We list below the density and volume per atom of 14 elemental crystals. None of these numbers is measured: all come from PBE calculations run in VASP.

| crystal | density (g/cm³) | volume per atom (Å³) |
|---|---|---|
| K (Im-3m) | 0.7 | 93.4 |
| Ba (P4/nmm) | 3.6 | 64.1 |
| Ca (P4/nmm) | 1.6 | 41.8 |
| Bi (I4/mmm) | 10.9 | 31.8 |
| Tl (R-3m) | 10.9 | 31.2 |
| In (R3) | 6.3 | 30.4 |
| Lu (P6_3/mmc) | 10.0 | 29.0 |
| In (P1) | 7.0 | 27.2 |
| Hf (fcc) | 13.2 | 22.5 |
| Ga (Cmce) | 5.7 | 20.4 |
| Si (P1) | 2.3 | 20.2 |
| Si (P-6m2) | 2.5 | 18.8 |
| Ta (P-3m1) | 16.3 | 18.4 |
| Si (R-3) | 2.6 | 18.2 |

The density and the volume per atom do not appear to be related in any clear way here. Dividing the mean atomic mass (in u) by the volume per atom (in Å³) and multiplying by 1.6605 gives the density in g/cm³. The volume per atom is largest for K, at 93.4 Å³, and smallest for Si (R-3), at 18.2 Å³.